Below are 7 crystals that contain copper with their density of states near the Fermi level, mean nearest-neighbour distance and density. Every value comes from a PBE calculation in VASP. As a rule, PBE gives slightly large volumes and hence slightly low densities.

| crystal | DOS within 0.2 eV of the Fermi level (states/eV per atom) | mean nearest-neighbour distance (Å) | density (g/cm³) |
|---|---|---|---|
| In5Cu2 (I4/mmm) | 0.45 | 2.9727 | 7.561 |
| Mg6CuSn (Amm2) | 0.40 | 2.9295 | 3.198 |
| CuPt7 (Fm-3m) | 1.27 | 2.7801 | 19.523 |
| Al5Cu4Pt (C2/m) | 0.24 | 2.4861 | 6.671 |
| Al5NiCu4 (C2/m) | 0.25 | 2.4560 | 5.364 |
| Co2CuAuAs2 (P-4m2) | 0.82 | 2.4108 | 10.018 |
| FeCu2GeS4 (I-42m) | 0.25 | 2.2982 | 4.248 |

There is a tendency for the density of states near the Fermi level to be higher in crystals whose density is higher. Compare Al5Cu4Pt with Mg6CuSn: a higher density for Al5Cu4Pt (6.671 g/cm³ against 3.198 g/cm³) comes with a lower density of states near the Fermi level (0.24 states/eV per atom against 0.40 states/eV per atom). CuPt7 has the highest density of states near the Fermi level in the table, 1.27 states/eV per atom, and Al5Cu4Pt has the lowest, at 0.24 states/eV per atom.